Below are 15 crystals of space group P1. Their mean nearest-neighbour distance, Debye temperature and shear modulus were calculated using PET-OMat-S as implemented in UPET.

```
crystal        mean nearest-neighbour distance (Å)  elastic Debye temperature (K)  shear modulus (GPa)
AlGaIn2Se3S3                                2.4758                          239.1                19.79
WMo3O12                                     1.7868                          349.9                32.42
Hg4TeSeS2                                   2.6443                          146.2                13.61
TaVMoO8                                     1.7909                          452.4                53.48
Zn4Si2GeSnN8                                1.8578                          597.0                93.19
Si3Ge2SnPb2C4                               2.0774                          299.8                34.82
Fe4Sb3AsS4                                  2.3007                          467.6                86.77
Al8AgAu4Pt3                                 2.5548                          246.6                37.17
Al3Ga3AsP5                                  2.3891                          443.9                46.87
PtPb3P2                                     2.5548                          146.8                15.67
Al2TeSe2                                    2.4362                          225.7                17.38
AlGa3Sb2P6                                  2.4274                          333.7                33.38
CdAg2HgAs2S6                                2.3744                          186.2                13.20
Mg4SiGe3N8                                  1.8906                          688.5                90.16
AlGa5Sb2As4                                 2.5196                          297.5                35.01
```

The Debye temperature generally runs against the mean nearest-neighbour distance: where one is larger, the other is usually lower. Compare AlGa5Sb2As4 and CdAg2HgAs2S6: 2.5196 Å against 2.3744 Å for the mean nearest-neighbour distance, but 297.5 K against 186.2 K for the Debye temperature, so the Debye temperature of AlGa5Sb2As4 is higher despite its larger mean nearest-neighbour distance. Fe4Sb3AsS4 and WMo3O12 are a further exception: Fe4Sb3AsS4 has the larger mean nearest-neighbour distance (2.3007 Å against 1.7868 Å), yet its Debye temperature is higher (467.6 K against 349.9 K).